The following entries cover 14 films that contain sulfur. Their minimum direct gap and ionisation energy are calculated values, obtained with PBE in VASP 6.6.1.

```
crystal            crystal structure                   film  minimum direct gap (eV)  ionisation energy (eV)
SrS(110)                   rock salt                 12.9 Å                      2.2                   4.142
Sn2Pb3S5(010)                   C2/m                  8.4 Å                      1.2                   4.522
CsGaS2(001)                     C2/c                  5.5 Å                      2.8                   4.958
CuInS2(110)                    I-42d                  9.9 Å                      0.6                   5.098
Hf2S3O(001)                     P2_1                 13.1 Å                      1.7                   5.371
MgZn3Te2S2(11-20)               P3m1                  6.3 Å                      2.1                   5.507
Cd2TeS(110)                        –  9 Å, S at the surface                      1.0                   5.521
ZnCd2SeS2(010)                  Imm2                  6.2 Å                      1.5                   5.658
Zn2Cd3Se3S2(010)                  Cm                  6.2 Å                      1.7                   5.778
Zn2CdSe2S(010)                    Cm                  4.1 Å                      2.3                   5.891
Zn2SeS(11-20)                   P3m1                  9.9 Å                      2.1                   5.891
ZrSO(100)                     P4/nmm                  9.0 Å                      1.6                   5.946
Mg3HgSeS3(11-20)                P3m1                  4.1 Å                      2.6                   6.107
Zn3CdS4(11-20)                  P3m1                  9.8 Å                      2.2                   6.109
```

In this table the largest minimum direct gap belongs to CsGaS2(001) (2.8 eV) and the smallest to CuInS2(110) (0.6 eV). Sorting the crystals by ionisation energy leaves the minimum direct gap without any clear pattern.